Computed mean nearest-neighbour distance and density for crystals of space group P-3m1

The entries in the table are the mean nearest-neighbour distance and density of 13 crystals of space group P-3m1, computed with SCAN in VASP. Unlike the other columns, the mean atomic mass needs no calculation. It is fixed by the formula alone.

```
crystal     mean nearest-neighbour distance (Å)  density (g/cm³)  mean atomic mass (u)
Ca2MgNi3H9                                1.844            3.970                  19.3
Al2GaInO6                                 1.908            5.479                  33.5
TiAl                                      2.767            3.741                  37.4
ZrTi2N3                                   2.158            6.138                  38.2
Al2GaInS6                                 2.402            3.632                  43.1
Rb2PtF6                                   2.162            5.566                  53.3
CsMo2BiO8                                 1.927            4.208                  55.1
ReW2O9                                    1.880            7.132                  58.2
Ag2PtF6                                   2.077            7.683                  58.3
Al2GaInSe6                                2.517            4.896                  71.2
HfTi                                      2.917            9.659                 113.2
Sn3Te2Se                                  3.094            6.326                 115.1
Ga3Pt2                                    2.500           12.543                 119.9
```

The density ranges from 3.632 g/cm³ for Al2GaInS6 to 12.543 g/cm³ for Ga3Pt2. If the crystals are compared in pairs, the one with the higher mean atomic mass mostly has the higher density too.

An exception is found in Al2GaInS6 and Al2GaInO6, where the crystal with the higher mean atomic mass, Al2GaInS6 (43.1 u against 33.5 u), has the lower density, 3.632 g/cm³ against 5.479 g/cm³. The volume per atom of Al2GaInS6 is 19.70 Å³, while that of Al2GaInO6 is 10.14 Å³. This difference is why Al2GaInS6 ends up less dense than Al2GaInO6, despite its heavier atoms, since density is the mean atomic mass divided by the volume per atom. Another case of this kind is CsMo2BiO8 compared with ZrTi2N3. Although the mean atomic mass of CsMo2BiO8 (55.1 u) is higher than that of ZrTi2N3 (38.2 u), the density of CsMo2BiO8 (4.208 g/cm³) is lower than that of ZrTi2N3 (6.138 g/cm³). Why is CsMo2BiO8 less dense than ZrTi2N3 when its atoms are heavier? The volume per atom of CsMo2BiO8 is 21.76 Å³, against 10.33 Å³ for ZrTi2N3. Because density equals the mean atomic mass divided by the volume per atom, the extra room taken by each atom of CsMo2BiO8 accounts for its lower density. Averaged over the 3 crystals that contain platinum, the density is 8.597 g/cm³. For the remaining crystals the mean is 5.518 g/cm³. Down one group of the periodic table, the density changes direction along the way: Al2GaInO6 5.479 g/cm³, Al2GaInS6 3.632 g/cm³, Al2GaInSe6 4.896 g/cm³.